### Crystals of space group R-3c: Young's modulus and elastic constant C11

Consider 9 crystals of space group R-3c. For each of them, Young's modulus and elastic constant C11 were calculated with MACE-MPA-0, using MACE, and the results are collected in the table.

| crystal | Young's modulus (GPa) | C11 (GPa) |
|---|---|---|
| Al5Cu | 49.56 | 113.9 |
| Al5Ni | 57.23 | 135.7 |
| AlGaS3 | 79.58 | 141.8 |
| CuBiO3 | 88.21 | 147.8 |
| ScInO3 | 128.08 | 242.0 |
| In2O3 | 163.75 | 260.0 |
| HgGeO3 | 200.51 | 302.2 |
| Ga2O3 | 219.88 | 343.2 |
| Al2O3 | 357.53 | 446.9 |

The Young's modulus ranges from 49.56 GPa for Al5Cu up to 357.53 GPa for Al2O3. The ranking by elastic constant C11 reproduces the ranking by Young's modulus exactly, for all crystals listed. Consider the series Al2O3 357.53 GPa, Ga2O3 219.88 GPa, In2O3 163.75 GPa. One element is replaced by the next heavier member of its group each time, and each step lowers the Young's modulus.